# Values of degree of spin polarisation near the Fermi level and net spin moment per atom in crystals of three elements

The following table gives calculated degree of spin polarisation near the Fermi level and net spin moment per atom for 9 crystals of three elements. The calculations used LDA as implemented in SIESTA 5.4.2. A relaxation with rVV10 preceded these calculations and supplied the crystal structures.

<table>
<tr><th>crystal</th><th>degree of spin polarisation (%)</th><th>net moment per atom (μB)</th></tr>
<tr><td>CrPS3 (C2/m)</td><td>16</td><td>0.579</td></tr>
<tr><td>CoPd5I2 (I4/mmm)</td><td>55</td><td>0.481</td></tr>
<tr><td>Cr2Pb2Te5 (P-3m1)</td><td>65</td><td>0.700</td></tr>
<tr><td>Pt2MoS6 (C2/m)</td><td>33</td><td>0.150</td></tr>
<tr><td>VPt2S6 (C2/m)</td><td>94</td><td>0.113</td></tr>
<tr><td>V2Pb2Te5 (P-3m1)</td><td>92</td><td>0.461</td></tr>
<tr><td>Mn2Pb2Te5 (P-3m1)</td><td>73</td><td>0.902</td></tr>
<tr><td>MnPSe3 (C2/m)</td><td>27</td><td>0.967</td></tr>
<tr><td>IrMoSe4 (P2/m)</td><td>23</td><td>0.204</td></tr>
</table>

In these crystals, the net spin moment per atom and the degree of spin polarisation near the Fermi level do not appear to be related in any clear way. VPt2S6 shows the highest degree of spin polarisation near the Fermi level in the table (94 %), while CrPS3 shows the lowest degree of spin polarisation near the Fermi level (16 %).